We calculate the net spin moment per atom, mean nearest-neighbour distance and density of 8 crystals of three elements with PBE in VASP 6.6.1, and the table below gives the results.

```
crystal	structure	net moment per atom (μB)	mean nearest-neighbour distance (Å)	density (g/cm³)
Co3Au3O8	R32	0.32	1.92	8.86
CeH3O3	P6_3/m	0.14	1.20	4.51
Ta3Ru3N4	P4mm	0.05	2.08	12.83
Mn2FeTe3	R32	1.60	2.71	7.20
NdPtSn	P-62m	1.08	2.94	10.90
MnGaNi2	Heusler	1.02	2.51	8.21
RbEuCl3	cubic perovskite	1.40	3.05	3.19
Cr2MoSn6	C222	0.57	2.92	8.15
```

Ta3Ru3N4 gives the smallest net spin moment per atom we find in this table, 0.05 μB, while Mn2FeTe3 gives the largest net spin moment per atom, 1.60 μB. The mean nearest-neighbour distance tends to rise with the net spin moment per atom: where the net spin moment per atom is larger, the mean nearest-neighbour distance is mostly larger too. The tendency does not hold for Mn2FeTe3 and NdPtSn. Although Mn2FeTe3 has the larger net spin moment per atom of the two, 1.60 μB against 1.08 μB, its mean nearest-neighbour distance of 2.71 Å is smaller than the 2.94 Å of NdPtSn.